The table lists 8 films with (001) faces with their work function and surface energy. We calculate all values with PBEsol in VASP.

| crystal | crystal structure | film | work function (eV) | surface energy (J/m²) |
|---|---|---|---|---|
| OsO2(001) | rutile | 9.6 Å | 4.160 | 2.3 |
| Fe(001) | bcc | 5.6 Å | 4.091 | 3.0 |
| Mo(001) | bcc | 6.3 Å | 3.947 | 3.5 |
| NiH(001) | rock salt | 11.2 Å | 4.940 | 1.5 |
| HfPtSi(001) | Pnma | 18.7 Å | 4.252 | 2.6 |
| ZrAs2(001) | Pnma | 13.5 Å | 4.275 | 1.5 |
| BaFe2Se3(001) | Pnma | 8.9 Å | 3.883 | 0.6 |
| CoPt(001) | C2/m | 13.3 Å | 5.311 | 2.4 |

We find no clear link between the work function and the surface energy in these crystals.